For 12 arsenic-doped crystals, the table reports the distance to the site's neighbours and change in volume per atom. These are calculated values: Quantum ESPRESSO 7.5 was used with PBE throughout.

| crystal | crystal structure | defect | mean distance to neighbours (Å) | change in volume (%) |
|---|---|---|---|---|
| Ge3C | P-3m1 | As-doped, cell of 32 atoms | 2.4395 | 0.6 |
| InN | zinc blende | As-doped, cell of 32 atoms | 2.5312 | 4.0 |
| CaPd2Ge2 | I4/mmm | As-doped, cell of 25 atoms | 2.5565 | 0.0 |
| NbP | I4_1md | As-doped, −2% biaxial strain in the (001) plane, cell of 36 atoms | 2.5693 | 0.4 |
| Si5Sn | P3m1 | As-doped, cell of 24 atoms | 2.5696 | 0.7 |
| Ge7Sn | I-42m | As-doped, cell of 32 atoms | 2.5798 | −0.4 |
| InAlSb2 | R3m | As-doped, cell of 28 atoms | 2.6145 | −1.6 |
| Cd3TeSeS | Cm | As-doped, cell of 24 atoms | 2.6260 | −2.2 |
| Cd3Hg2Te5 | R3m | As-doped, cell of 30 atoms | 2.6278 | −1.9 |
| Pb6Te5Se | C2/m | As-doped, cell of 24 atoms | 3.0514 | −2.4 |
| In | bcc | As-doped, cell of 32 atoms | 3.0751 | −0.7 |
| LaTeF | P4/nmm | As-doped, cell of 24 atoms | 3.4539 | −1.3 |

There is a tendency, with some exceptions, for the distance to the site's neighbours to be smaller in crystals where the change in volume per atom is larger. Compare As-doped In with As-doped Cd3TeSeS. Although As-doped In has the larger change in volume per atom (−0.7 %, against −2.2 % for As-doped Cd3TeSeS), its distance to the site's neighbours of 3.0751 Å is larger than the 2.6260 Å of As-doped Cd3TeSeS.

Another case is As-doped Si5Sn, whose change in volume per atom of 0.7 % is larger than the 0.0 % of As-doped CaPd2Ge2, while its distance to the site's neighbours, 2.5696 Å, is larger than the 2.5565 Å of As-doped CaPd2Ge2. The 4 crystals that contain tellurium have a mean distance to the site's neighbours of 2.9398 Å, and the others one of 2.6169 Å. The largest distance to the site's neighbours in the table belongs to As-doped LaTeF, at 3.4539 Å. The smallest belongs to As-doped Ge3C, at 2.4395 Å.